### Table of density and volume per atom for crystals of four elements

Here are 9 crystals of four elements with their density and volume per atom. The values were calculated with PBE, using VASP. Only the mean atomic mass is not a calculated value here. It is taken from the formula of each crystal.

```
crystal      structure  density (g/cm³)  volume per atom (Å³)  mean atomic mass (u)
Mg2NbAlS6           R3             2.94                 20.40                 36.09
Mg2SnPCl3       P4/mmm             3.04                 23.76                 43.52
CsAsH2O4        P2_1/m             3.38                 16.81                 34.23
Na4Te6CO         P-62m             4.14                 29.57                 73.80
Ba3SrNb2O9    P6_3/mmc             5.40                 16.99                 55.29
MgZn2Cd3O6        P3m1             5.57                 14.62                 49.02
La2ScFeO6       P4/mmm             6.32                 12.47                 47.46
HgPbTeS           P3m1             6.56                 35.89                141.86
In2Cu3Au3Sn       P3m1            10.64                 19.59                125.54
```

The density and the mean atomic mass mostly move together in this table, with a higher density usually meaning a higher mean atomic mass. Compare La2ScFeO6 with Na4Te6CO: the density is 6.32 g/cm³ for La2ScFeO6 and 4.14 g/cm³ for Na4Te6CO, so La2ScFeO6 has the higher density. Even so, its mean atomic mass of 47.46 u is lower than the 73.80 u of Na4Te6CO. Although the atoms of Na4Te6CO are heavier than those of La2ScFeO6, Na4Te6CO is less dense. Each atom takes up more room, 29.57 Å³ against 12.47 Å³, and because density is mean atomic mass divided by volume per atom, that difference outweighs the larger mass.

The volumes from PBE are usually a little larger than measured, which puts the densities a little too low. Calculations of this sort don't establish that each crystal can be made, and some of them exist only on paper.